The table lists maximum atomic spin moments for 10 crystals of space group I-42m, calculated with HSE06 in VASP. The crystal structures had been relaxed with PBEsol before these calculations. The atomic mass column is taken from the formula and was not calculated.

```
crystal     mean atomic mass (u)  max. spin moment of an atom (μB)
MnIn2SnTe4                114.21                              4.40
MnIn2AgSe4                 88.54                              4.37
BaRu2PbO6                  64.27                              1.36
Mn2GaAgTe4                 99.73                              4.47
NaGdTi2O6                  37.20                              6.85
SrEuTi2O6                  43.13                              6.62
CoCu2SiS4                  42.79                              2.44
CoCu2PbSe4                 88.64                              2.34
MnIn2AgS4                  65.09                              4.32
MnCu2SnS4                  53.62                              4.36
```

The maximum atomic spin moment spans 1.36 μB (BaRu2PbO6) to 6.85 μB (NaGdTi2O6). No clear link between the maximum atomic spin moment and the mean atomic mass is visible here. The mean maximum atomic spin moment is 3.05 μB among the 3 crystals that contain copper and 4.63 μB among the rest. MnIn2SnTe4 and MnCu2SnS4 have nearly the same maximum atomic spin moment (4.40 μB and 4.36 μB), but their mean atomic mass differs clearly: 114.21 u against 53.62 u.